# Computed values for crystals that contain indium: volume per atom, formation energy and density

For 10 crystals that contain indium, we collect here the volume per atom, formation energy and density as calculated with PBEsol using VASP 6.6.1.

| crystal | structure | volume per atom (Å³) | formation energy (eV/atom) | density (g/cm³) |
|---|---|---|---|---|
| In2Ru | Fddd | 18.0 | 0.0313 | 10.177 |
| In2Tl | P6/mmm | 27.1 | 0.0215 | 8.877 |
| InAg6Pb | P4/mmm | 18.5 | 0.0154 | 10.897 |
| LiIn2Cu | F-43m | 18.1 | -0.0214 | 6.869 |
| In2Ag | antifluorite | 23.6 | -0.0347 | 7.920 |
| AlGa2InSb4 | P1 | 30.3 | -0.0941 | 5.271 |
| Ga5In2Sb5As2 | Cm | 28.4 | -0.1242 | 5.591 |
| Ga3In3SbAs2P3 | Cm | 25.0 | -0.1678 | 5.091 |
| Y2Sc2InN5 | P1 | 12.7 | -1.5091 | 5.894 |
| Rb2LiInCl6 | P4/mmm | 27.1 | -1.6168 | 3.097 |

Among these crystals, InAg6Pb has the highest density at 10.897 g/cm³, while Rb2LiInCl6 has the lowest at 3.097 g/cm³. Looking down the table, the crystals with a higher formation energy mostly show a higher density as well. Not every crystal follows this pattern. Compare AlGa2InSb4 and Y2Sc2InN5, whose formation energy values are -0.0941 eV/atom and -1.5091 eV/atom, respectively. Although the formation energy of AlGa2InSb4 is higher, its density (5.271 g/cm³) is lower than that of Y2Sc2InN5 (5.894 g/cm³). Splitting the table helps here: the 3 crystals that contain gallium average 5.318 g/cm³ in density, the remaining ones 7.676 g/cm³.